Table of surface energy and minimum direct gap for films that contain potassium

Below are surface energy and minimum direct gap for 10 films that contain potassium. Every value is a calculated result. The calculations used PBEsol and were run in the unnamed code.

| crystal | crystal structure | film | surface energy (J/m²) | minimum direct gap (eV) |
|---|---|---|---|---|
| KAgSb2S4(100) | C2 | 17.1 Å | 0.04 | 1.187 |
| KAgSiO3(001) | C2/c | 7.5 Å | 0.25 | 2.345 |
| K4HfCS6(010) | Imm2 | 5.7 Å | 0.26 | 1.955 |
| KLaTiO4(100) | P4/nmm | 5.7 Å | 0.95 | 2.607 |
| K5Ba2Sb3(100) | I4/mmm | 5.8 Å | 0.25 | 0.704 |
| KNa2AsO4(100) | I-42m | 14.3 Å | 0.52 | 3.207 |
| K2O(110) | antifluorite | 4.5 Å | 0.29 | 1.031 |
| K2ZnCdBi2(11-20) | P-6m2 | 9.6 Å | 0.36 | 0.629 |
| KAuS(100) | Cmcm | 9.4 Å | 0.21 | 1.931 |
| KClO3(010) | P2_1/m | 11.2 Å | 0.18 | 5.099 |

The surface energy ranges from 0.04 J/m² for KAgSb2S4(100) to 0.95 J/m² for KLaTiO4(100). Knowing the minimum direct gap of a crystal in this table says little about its surface energy. Of the crystals in the table, 3 contain sulfur. Their mean surface energy is 0.17 J/m². For the rest the mean is 0.40 J/m².